Calculated values of the mean nearest-neighbour distance, work function, density of states near the Fermi level and surface energy are reported here for 10 films with (110) faces. All calculations were carried out in Quantum ESPRESSO at the PBE level.

```
crystal,crystal structure,film,mean nearest-neighbour distance (Å),work function (eV),DOS within 0.2 eV of the Fermi level (states/eV per atom),surface energy (J/m²)
TaNb3(110),Fm-3m,7.0 Å,2.808,4.6,1.395,2.2
Nb(110),bcc,14.0 Å,2.806,4.5,1.432,2.1
Pd(110),fcc,8.4 Å,2.720,4.8,2.437,1.7
Pt3Ir(110),P4/mmm,5.9 Å,2.704,5.6,1.622,2.0
TiNiWMo(110),F-43m,8.7 Å,2.587,4.6,1.156,2.3
Al2RhRu(110),P4/mmm,8.5 Å,2.563,4.7,0.688,2.1
NiCu(110),CsCl type,10.0 Å,2.434,4.9,1.388,1.8
ZrTiN2(110),P4/mmm,11.1 Å,2.165,2.4,0.423,1.2
TiC(110),rock salt,10.7 Å,2.120,4.0,0.349,3.6
Ti3NbN4(110),P4/mmm,4.3 Å,2.103,2.8,0.627,1.2
```

Of all entries, TaNb3(110) has the largest mean nearest-neighbour distance, at 2.808 Å, while Ti3NbN4(110) has the smallest, at 2.103 Å. A tendency is seen for the mean nearest-neighbour distance to rise with the density of states near the Fermi level: a higher density of states near the Fermi level mostly goes with a larger mean nearest-neighbour distance. This tendency is not followed by Pd(110) and TaNb3(110). Although Pd(110) has the higher density of states near the Fermi level (2.437 states/eV per atom, compared with 1.395 states/eV per atom for TaNb3(110)), its mean nearest-neighbour distance of 2.720 Å is smaller than the 2.808 Å of TaNb3(110).